Ionisation energy, band gap and electron affinity for a set of films with (11-20) faces

The table lists 10 films with (11-20) faces with their ionisation energy, band gap and electron affinity. We calculate all values with HSEsol in VASP. The crystal structures come from an earlier relaxation with PBEsol.

| crystal | crystal structure | film | ionisation energy (eV) | band gap (eV) | electron affinity (eV) |
|---|---|---|---|---|---|
| MgZn3O4(11-20) | R3m | 4.8 Å | 6.880 | 3.4 | 3.5 |
| Zn3SeS2(11-20) | R3m | 7.7 Å | 6.731 | 3.5 | 3.2 |
| Ga2AsP(11-20) | R3m | 3.9 Å | 5.865 | 2.4 | 3.5 |
| CdHgTeSe(11-20) | R3m | 8.9 Å | 5.789 | 1.7 | 4.1 |
| Ga3SbAsP(11-20) | P3m1 | 6.1 Å | 5.437 | 0.7 | 4.7 |
| ScInSeS(11-20) | – | 7 Å, Se at the surface | 5.099 | 1.7 | 3.4 |
| GeTe(11-20) | R3m | 16.6 Å | 4.950 | 0.9 | 4.0 |
| Ga2In2SbAsN2(11-20) | – | 7 Å, Sb at the surface | 4.790 | 0.4 | 4.4 |
| Ba2SO(11-20) | R-3m | 8.3 Å | 4.464 | 3.1 | 1.4 |
| VInC2(11-20) | R3m | 6.8 Å | 4.429 | 0.9 | 3.5 |

At the top of the band gap scale stands Zn3SeS2(11-20), with 3.5 eV. At the bottom stands Ga2In2SbAsN2(11-20), with 0.4 eV. The table shows a trend. The band gap is usually smaller in crystals whose electron affinity is larger. ScInSeS(11-20) has an electron affinity of 3.4 eV and a band gap of 1.7 eV. MgZn3O4(11-20) has a larger electron affinity, 3.5 eV. Its band gap, 3.4 eV, is nonetheless larger. This pair goes against the trend. Another exception comes from CdHgTeSe(11-20) and VInC2(11-20). The electron affinity of CdHgTeSe(11-20) is 4.1 eV, and that of VInC2(11-20) is 3.5 eV. So CdHgTeSe(11-20) has the larger electron affinity. Still, its band gap of 1.7 eV is larger than the 0.9 eV of VInC2(11-20).